All 13 crystals that contain tantalum in the table were run through VASP with PBEsol to obtain their c-axis product of resistivity and mean free path, density and shear modulus.

| crystal | structure | c-axis product of resistivity and mean free path (×10⁻¹⁶ Ω m²) | density (g/cm³) | shear modulus (GPa) |
|---|---|---|---|---|
| TaNb2 | I4/mmm | 5.19 | 11.59 | 48.28 |
| TaWN | P3m1 | 5.49 | 16.57 | 104.99 |
| Ti2Ta3 | I4/mmm | 6.44 | 12.42 | 29.50 |
| TiTaAl2 | P4/mmm | 10.06 | 7.35 | 73.43 |
| TaWMoP3 | P3m1 | 10.88 | 10.48 | 138.17 |
| Hf2TaC3 | I4/mmm | 12.18 | 13.54 | 219.75 |
| Hf2TaC3 | P-3m1 | 13.72 | 13.53 | 214.12 |
| Ta2Al3Ni | R-3m | 14.13 | 9.57 | 126.48 |
| TaNbGe | P3m1 | 14.31 | 10.81 | 38.18 |
| Ta2Si3Ge | P4mm | 16.55 | 9.71 | 140.23 |
| TaPd | P4/nmm | 18.20 | 14.81 | 69.61 |
| TiTaCu | P4/nmm | 18.30 | 10.68 | 65.88 |
| TaVMoP3 | P3m1 | 23.05 | 8.20 | 135.00 |

For this set, c-axis product of resistivity and mean free path shows no obvious dependence on shear modulus. Hf2TaC3 (I4/mmm) has the highest shear modulus of the set, 219.75 GPa, while the lowest shear modulus is that of Ti2Ta3, 29.50 GPa.